## Results: density, minimum optical phonon frequency and maximum zone-centre phonon frequency without LO shift of crystals of space group P4/mmm that contain ruthenium

This section reports the density, minimum optical phonon frequency and maximum zone-centre phonon frequency without LO shift of 10 crystals of space group P4/mmm that contain ruthenium. The values were calculated with SevenNet, using SevenNet-0.

```
crystal     density (g/cm³)  min. optical phonon at Γ (cm⁻¹)  max. phonon at Γ, no LO shift (cm⁻¹)
Ru2Ge3SnO9            6.014                             -246                                   838
Ca2ZrRuO6             4.577                             -190                                   741
RuSnPb2O6             9.008                             -124                                   721
ZrRuPb2O6             8.385                             -144                                   636
Ba2RuSnO6             6.928                               82                                   620
Mn6PdRuN2             8.330                             -114                                   569
Al2CoCuRu2            8.061                              105                                   358
Ta2Ru9W              13.544                               44                                   208
TaNb2Ru3             11.444                              -40                                   145
NbRu                  9.958                              -38                                    52
```

Of the crystals listed, Ru2Ge3SnO9 has the highest maximum zone-centre phonon frequency without LO shift, 838 cm⁻¹, and NbRu has the lowest maximum zone-centre phonon frequency without LO shift, 52 cm⁻¹. The densities roughly run against the maximum zone-centre phonon frequencies without LO shift, with the lower densities found mostly among the crystals of higher maximum zone-centre phonon frequency without LO shift. Compare RuSnPb2O6 and Al2CoCuRu2: the maximum zone-centre phonon frequency without LO shift is higher for RuSnPb2O6 (721 cm⁻¹ against 358 cm⁻¹), whereas the density of RuSnPb2O6 is higher (9.008 g/cm³ against 8.061 g/cm³). This does not follow the tendency. Ta2Ru9W and NbRu likewise depart from the tendency. The maximum zone-centre phonon frequency without LO shift of Ta2Ru9W is higher (208 cm⁻¹ versus 52 cm⁻¹), but its density of 13.544 g/cm³ is higher than the 9.958 g/cm³ obtained for NbRu. It should be noted that the negative values in the phonon table represent imaginary frequencies. These indicate that the structure, as given, is not stable.